Results for crystals of space group R-3m: elastic constant C12, effective hole mass and maximum zone-centre phonon frequency without LO shift

The table below lists the elastic constant C12, effective hole mass and maximum zone-centre phonon frequency without LO shift of 8 crystals of space group R-3m, which we calculate with PBEsol in the unnamed code.

```
crystal	C12 (GPa)	hole mass (mₑ)	max. phonon at Γ, no LO shift (cm⁻¹)
Sc4InN5	109.31	0.389	639.2
Y4InN5	99.59	0.446	562.3
ZrSi5N8	141.43	0.634	925.9
Sc3GaN4	128.12	0.670	661.4
MgGeN2	113.56	0.702	670.0
BaHgS2	20.49	0.793	370.7
CuBiO2	70.95	1.266	622.0
Rb4PdPt	8.56	1.710	78.3
```

On the whole, the elastic constant C12 rises with the maximum zone-centre phonon frequency without LO shift, with some exceptions. Compared with Sc3GaN4, MgGeN2 has a higher maximum zone-centre phonon frequency without LO shift, 670.0 cm⁻¹ against 661.4 cm⁻¹, but an elastic constant C12 that is lower, 113.56 GPa against 128.12 GPa. Splitting the table, we find a mean maximum zone-centre phonon frequency without LO shift of 691.8 cm⁻¹ for the 5 crystals that contain nitrogen and of 357.0 cm⁻¹ for the rest.